Elastic constant C12 and basal-plane thermal expansion coefficient at 300 K: results for crystals that contain zinc

The table below lists elastic constant C12 and basal-plane thermal expansion coefficient at 300 K for 8 crystals that contain zinc, calculated with PET-OMAD-S in UPET.

```
crystal           C12 (GPa)  basal-plane thermal expansion coefficient at 300 K (×10⁻⁶/K)
MgZn2Te3 (P3m1)          30                                                          10.8
MgZnBeTe3 (P3m1)         30                                                           7.8
ZnBeS2 (P-4m2)           33                                                           6.0
Zn2TeSe (R3m)            37                                                           5.5
ZnBeTeSe (R3m)           37                                                           9.3
Zn2TeS (R3m)             38                                                           1.6
MgZnSe2 (P3m1)           44                                                           7.7
ZnSiO3 (R-3)            159                                                           5.4
```

- The table shows a tendency for basal-plane thermal expansion coefficient at 300 K to be smaller where elastic constant C12 is higher.
- MgZnSe2 and Zn2TeSe run against this tendency. MgZnSe2 has the higher elastic constant C12, 44 GPa against 37 GPa, yet its basal-plane thermal expansion coefficient at 300 K is larger: 7.7 ×10⁻⁶/K against 5.5 ×10⁻⁶/K.
- Mean elastic constant C12 is 34 GPa for the 5 crystals that contain tellurium and 79 GPa for the rest.